We calculated the volume per atom, band gap on the k-point mesh and maximum atomic spin moment of 10 crystals of space group Pnma with PBE+U, using VASP, and the results are collected in the table. A gap below 0.1 eV counts as zero. The column for mean atomic mass is determined by the formula alone, not by the calculations.

| crystal | volume per atom (Å³) | gap on the k-point mesh (eV) | mean atomic mass (u) | max. spin moment of an atom (μB) |
|---|---|---|---|---|
| EuZrS3 | 23.55 | 0.67 | 67.87 | 6.7 |
| Gd2RhAs3 | 22.54 | 0.00 | 107.03 | 6.9 |
| CsRbCoF4 | 21.81 | 3.64 | 50.47 | 2.7 |
| GdSeClO3 | 19.96 | 4.40 | 53.28 | 6.8 |
| SrNiGeO4 | 14.27 | 2.94 | 40.42 | 1.8 |
| LiMnAsO4 | 12.12 | 2.26 | 28.69 | 4.6 |
| MnCoAgO4 | 12.01 | 0.57 | 40.82 | 2.7 |
| MgMnSiO4 | 11.42 | 3.20 | 24.47 | 4.6 |
| MnAlFeO4 | 11.22 | 1.57 | 28.82 | 4.6 |
| MgFeBO4 | 9.91 | 1.99 | 22.14 | 4.3 |

Of all the crystals listed, EuZrS3 has the largest volume per atom (23.55 Å³) and MgFeBO4 the smallest (9.91 Å³). There is a tendency here: where the volume per atom is larger, the mean atomic mass is mostly higher as well. One exception is EuZrS3 compared with Gd2RhAs3. Although the volume per atom of EuZrS3 is larger, at 23.55 Å³ against 22.54 Å³, its mean atomic mass of 67.87 u is lower than the 107.03 u of Gd2RhAs3. Among the crystals, 7 contain oxygen. Their mean volume per atom is 12.99 Å³, whereas that of the others is 22.63 Å³.

A calculation of this kind does not establish that each crystal can be made, and some of these are known only on paper.